Computed mean nearest-neighbour distance and density for crystals of two elements

For this sheet I ran MACE-MPA-0 calculations in MACE on 12 crystals of two elements. The table gives the resulting mean nearest-neighbour distance and density. I obtained the mean atomic mass from the formula of each crystal, not from the calculations.

```
crystal   structure  mean nearest-neighbour distance (Å)  density (g/cm³)  mean atomic mass (u)
HgSb3    Cu3Au type                               3.3629             8.74                141.47
LuZr          P-3m1                               3.2301             8.47                133.10
YCu       CsCl type                               3.0267             5.93                 76.23
TiTa      CsCl type                               2.8250            10.95                114.41
V3Sb2          R-3m                               2.7022             7.37                 79.27
PtSi      CsCl type                               2.6590            12.80                111.58
NiRu2         P-62m                               2.6045            11.11                 86.94
Ge5Sn          Imm2                               2.5064             5.31                 80.31
Nb2Se5         Pmm2                               2.4838             5.10                 82.95
BeSe      NiAs type                               2.4500             4.97                 43.99
Si7Ge          C2/m                               2.3701             2.69                 33.65
SnO2           C2/m                               2.0109             5.77                 50.24
```

I find the largest mean nearest-neighbour distance for HgSb3 (3.3629 Å) and the smallest for SnO2 (2.0109 Å). In most cases, the crystal with the higher mean atomic mass also has the larger mean nearest-neighbour distance. Not every pair follows this. For NiRu2 the mean atomic mass is 86.94 u and for YCu it is 76.23 u, so NiRu2 has the higher mean atomic mass, yet the mean nearest-neighbour distance of NiRu2, 2.6045 Å, is smaller than that of YCu, 3.0267 Å.